Calculated density of states near the Fermi level and work function for films with (311) faces

What follows is a table of 7 films with (311) faces. The density of states near the Fermi level and work function in it were calculated at the HSE06 level with the unnamed plane-wave code. Before these calculations, the structures had been relaxed with a different method, r2SCAN.

| crystal | crystal structure | film | DOS within 0.2 eV of the Fermi level (states/eV per atom) | work function (eV) |
|---|---|---|---|---|
| GaFe3(311) | Cu3Au type | 5.4 Å | 0.30 | 4.11 |
| Ni3Si(311) | Cu3Au type | 5.2 Å | 0.33 | 4.60 |
| Fe3Pt(311) | Cu3Au type | 5.5 Å | 0.27 | 4.17 |
| InPt3(311) | Cu3Au type | 4.8 Å | 0.62 | 4.78 |
| VIr3(311) | Cu3Au type | 5.7 Å | 0.78 | 4.73 |
| Ni3Ge(311) | Cu3Au type | 4.3 Å | 0.41 | 4.71 |
| Al2Pt(311) | antifluorite | 3.6 Å | 0.59 | 4.24 |

Of all the entries, Fe3Pt(311) has the lowest density of states near the Fermi level (0.27 states/eV per atom), while VIr3(311) has the highest (0.78 states/eV per atom). There is a general tendency for the work function to be larger when the density of states near the Fermi level is higher, but it is a tendency, not a strict rule. For GaFe3(311) and Fe3Pt(311), the density of states near the Fermi level is 0.30 states/eV per atom and 0.27 states/eV per atom, and the work function is 4.11 eV and 4.17 eV. Here the crystal with the higher density of states near the Fermi level has the smaller work function, against the tendency.